Density and mean nearest-neighbour distance of crystals that contain thallium

Collected here are 11 crystals that contain thallium together with their density and mean nearest-neighbour distance, as calculated in SIESTA 5.4.2 with vdW-DF-C09. Unlike the other columns, the mean atomic mass is not calculated but taken from the chemical formula.

\begin{tabular}{lrrrr}
\hline
crystal & structure & mean atomic mass (u) & density (g/cm³) & mean nearest-neighbour distance (Å) \\
\hline
Cs2MnTlF6 & Fm-3m & 63.9 & 5.77 & 2.2565 \\
TlSe & I4/mcm & 141.7 & 8.40 & 2.9109 \\
Ba2Tl2CuO6 & I4/mmm & 76.6 & 8.12 & 2.1532 \\
TlCdCl3 & cubic perovskite & 84.6 & 5.13 & 2.7909 \\
Tl2BrCl & R-3m & 131.0 & 6.43 & 3.2080 \\
Tl2MoO6 & P-31m & 66.7 & 8.53 & 2.0088 \\
Cs2MnTlH6 & Fm-3m & 53.1 & 5.35 & 2.0954 \\
Ga4Tl4Se7S & Pm & 105.1 & 6.36 & 2.5459 \\
TlCl & rock salt & 119.9 & 6.24 & 3.1712 \\
TlBiSe2 & R-3m & 142.8 & 8.07 & 3.0343 \\
BaTl2 & P6\_3/mmc & 182.0 & 9.10 & 3.2506 \\
\hline
\end{tabular}

On the whole, the mean nearest-neighbour distance is larger where the mean atomic mass is higher, although the rule is not strict. One exception is TlSe, which has a higher mean atomic mass than TlCl (141.7 u against 119.9 u) but a smaller mean nearest-neighbour distance (2.9109 Å against 3.1712 Å).